# Crystals of space group Pnnm that contain carbon: lattice parameter b and lattice parameter a

For 8 crystals of space group Pnnm that contain carbon, lattice parameter b and lattice parameter a were calculated with PBEsol using GPAW. The results are tabulated below.

```
crystal,b (Å),a (Å)
Mg2C3,6.3924,5.2691
Co2C,4.3277,4.3135
Zn2C,4.7469,4.7115
Cu2C,4.6840,4.1255
SnC,6.2439,5.8574
Fe2C,4.6420,4.2554
SiC,5.5517,5.0902
GeC,5.6880,5.3352
```

The largest lattice parameter a is found for SnC and the smallest lattice parameter a for Cu2C, at 5.8574 Å and 4.1255 Å. A larger lattice parameter b generally goes with a larger lattice parameter a in this set. Against this tendency, Cu2C has a larger lattice parameter b than Co2C (4.6840 Å against 4.3277 Å) and still a smaller lattice parameter a (4.1255 Å against 4.3135 Å).